Calculated band gap and refractive index for crystals that contain oxygen

The table below lists the band gap and refractive index of 7 crystals that contain oxygen, calculated with AM05 in VASP 6.6.1. The underlying structures are those obtained from an earlier relaxation with r2SCAN. The column for mean atomic mass requires no calculation, since it is determined by the chemical formula.

```
crystal,band gap (eV),long-wavelength refractive index,mean atomic mass (u)
NbBiO4 (P2/c),2.21,2.630,61
AlBiO3 (R3c),2.92,2.439,57
TiSiO4 (F-43m),4.05,1.612,23
AlSbO3 (R3m),3.13,2.244,39
TiZn2SnO6 (R3),2.66,2.305,39
TeO2 (P2_12_12_1),3.06,2.212,53
Ba3SrO4 (Pm-3m),2.13,2.030,70
```

As a rule, though not without exceptions, a higher mean atomic mass is accompanied by a smaller band gap. The trend does not hold for all pairs. The mean atomic mass of TeO2 is higher than that of TiZn2SnO6 (53 u against 39 u), but its band gap is larger (3.06 eV against 2.66 eV). Of all crystals listed, TiSiO4 shows the largest band gap (4.05 eV). At the other end of the range stands Ba3SrO4, with 2.13 eV.